Formation energy and band gap across a set of crystals of space group P4/nmm that contain chlorine

In GPAW 26.7.0, with LDA, the formation energy and band gap were calculated for 6 crystals of space group P4/nmm that contain chlorine, and the table reports the results. Unlike the other columns, the mean atomic mass comes from the formula rather than from the calculations.

| crystal | formation energy (eV/atom) | mean atomic mass (u) | band gap (eV) |
|---|---|---|---|
| CaClF | -3.4716 | 31.51 | 5.335 |
| SrClF | -3.5344 | 47.36 | 5.553 |
| TiBrCl | -1.2167 | 54.41 | 0.286 |
| BaClF | -3.5147 | 63.93 | 5.077 |
| KTlTeCl6 | -1.2068 | 64.86 | 2.121 |
| PbClF | -1.9781 | 87.22 | 3.167 |

In general, a larger band gap goes with a lower formation energy in this table. The tendency does not hold for CaClF and BaClF. Of the two, CaClF has the larger band gap (5.335 eV against 5.077 eV), while its formation energy is higher: -3.4716 eV/atom against -3.5147 eV/atom. Down one group of the periodic table, the series CaClF 5.335 eV, SrClF 5.553 eV, BaClF 5.077 eV shows a band gap that goes up at some steps and down at others. Among these crystals, SrClF has the largest band gap, at 5.553 eV, while TiBrCl has the smallest, at 0.286 eV. The band gaps here come from LDA, which usually gives values smaller than measured.